### Computed mean nearest-neighbour distance and band gap of selected crystals that contain oxygen

Using Quantum ESPRESSO at the PBE level, we calculated the mean nearest-neighbour distance and band gap of 20 crystals that contain oxygen. The values are listed below. No calculation was needed for the mean atomic mass, which is obtained from the formula.

| crystal | structure | mean nearest-neighbour distance (Å) | mean atomic mass (u) | band gap (eV) |
|---|---|---|---|---|
| Ba2SrPbO | P4/mmm | 2.9207 | 117 | 0.000 |
| SnPb3O | Pm-3m | 2.7553 | 151 | 0.000 |
| CsInSO | Pmm2 | 2.4153 | 74 | 0.299 |
| Ba3WO6 | Fm-3m | 2.2459 | 69 | 2.682 |
| BaHfO2F2 | R3m | 2.2177 | 64 | 4.678 |
| KLaSn2O6 | P4/mmm | 2.2096 | 51 | 1.167 |
| InAg3O2 | Pmma | 2.1343 | 78 | 0.000 |
| CuScO2 | P-6m2 | 2.1184 | 35 | 0.000 |
| NbVTl6O8 | Amm2 | 2.0934 | 94 | 1.948 |
| HfTiPb2O6 | Pmm2 | 2.0523 | 74 | 2.397 |
| KAsO3 | Fd-3m | 2.0412 | 32 | 0.000 |
| LaY3Al4O12 | Im-3m | 2.0239 | 35 | 3.004 |
| ZrO2 | C2/m | 2.0145 | 41 | 4.370 |
| Li2HfMoO6 | C2 | 1.9675 | 38 | 2.677 |
| MnPbO4 | Cmmm | 1.9617 | 54 | 0.000 |
| AlInO3 | I4/mcm | 1.9546 | 38 | 0.781 |
| MgCoO3 | R-3 | 1.9065 | 26 | 0.000 |
| Li2TaPO6 | P4/m | 1.8880 | 32 | 1.874 |
| VWO5 | Pmma | 1.8532 | 45 | 0.000 |
| TiSiO4 | P4_122 | 1.6866 | 23 | 3.592 |

The mean nearest-neighbour distance ranges from 1.6866 Å for TiSiO4 to 2.9207 Å for Ba2SrPbO. If the crystals are compared in pairs, the one with the larger mean nearest-neighbour distance usually also has the higher mean atomic mass. Compare CuScO2 with MnPbO4: CuScO2 has the larger mean nearest-neighbour distance (2.1184 Å against 1.9617 Å) but the lower mean atomic mass (35 u against 54 u). With a mean nearest-neighbour distance of 2.1184 Å, CuScO2 is very close to NbVTl6O8 (2.0934 Å), but the mean atomic mass differs markedly between the two (35 u against 94 u).